# Crystals of space group P4/mmm that contain tungsten, calculated formation energy and volume per atom

The table lists 10 crystals of space group P4/mmm that contain tungsten with their formation energy and volume per atom, calculated with MACE-MPA-0 in MACE. The column of mean atomic mass was obtained from the formula alone.

| crystal | mean atomic mass (u) | formation energy (eV/atom) | volume per atom (Å³) |
|---|---|---|---|
| TaWC2 | 97.20 | -0.20 | 10.80 |
| CoWSi2 | 74.74 | -0.15 | 12.10 |
| CoW | 121.39 | 0.05 | 13.03 |
| Co3Pt2W5 | 148.62 | -0.05 | 14.07 |
| PtRhW6 | 175.13 | 0.05 | 15.60 |
| TaWSi2 | 105.24 | 0.28 | 15.71 |
| TiWGe4 | 87.04 | -0.12 | 15.72 |
| TaAlW4Mo2 | 141.90 | 0.04 | 16.01 |
| TaWGe2 | 127.51 | 0.48 | 17.11 |
| HfW | 181.17 | 0.35 | 18.82 |

The volume per atom of HfW, 18.82 Å³, is the largest volume per atom in the table. At the other end stands TaWC2 with 10.80 Å³. Crystals with a higher formation energy mostly have a larger volume per atom as well. Against the tendency, the volume per atom of CoW is smaller than that of TiWGe4 (13.03 Å³ against 15.72 Å³), although CoW has the higher formation energy (0.05 eV/atom against -0.12 eV/atom). With only one element changing down its group, the volume per atom increases throughout: TaWC2 10.80 Å³, TaWSi2 15.71 Å³, TaWGe2 17.11 Å³. A mean volume per atom of 13.07 Å³ is found for the 3 crystals that contain cobalt, against 15.68 Å³ for the rest.